The following table gathers the density of states near the Fermi level and maximum shift of a host atom of 12 tantalum vacancies. All values come from calculations with PBEsol, carried out in GPAW.

```
crystal,crystal structure,defect,DOS within 0.4 eV of the Fermi level (states/eV per atom),max. shift of a host atom (Å)
Ta,bcc,"Ta vacancy, cell of 31 atoms",1.17,0.149
TiTaAl2,Amm2,"Ta vacancy (site 3 of 3), cell of 23 atoms",0.72,0.081
TaWMo,I4mm,"Ta vacancy, cell of 26 atoms",0.64,0.030
Ti2TaAl5,P4/mmm,"Ta vacancy, cell of 31 atoms",0.60,0.053
TaNbC,P3m1,"Ta vacancy, cell of 26 atoms",0.47,0.078
ScTaC2,R-3m,"Ta vacancy, cell of 27 atoms",0.34,0.114
Ta3NbC4,I4/mmm,"Ta vacancy (site 2 of 2), cell of 31 atoms",0.30,0.081
TaSi2,P6_222,"Ta vacancy, cell of 26 atoms",0.29,0.166
TiTaNbC3,P3m1,"Ta vacancy, cell of 23 atoms",0.29,0.072
Ti2Ta3C5,C2/m,"Ta vacancy (site 1 of 2), cell of 29 atoms",0.25,0.079
HfTaC2,R-3m,"Ta vacancy, cell of 27 atoms",0.24,0.100
ZrTaB4,P6/mmm,"Ta vacancy, cell of 23 atoms",0.13,0.045
```

In this table, the density of states near the Fermi level and the maximum shift of a host atom show no clear relation to each other. The maximum shift of a host atom is largest for the Ta vacancy in TaSi2, where it reaches 0.166 Å, and smallest for the Ta vacancy in TaWMo, where it comes to 0.030 Å.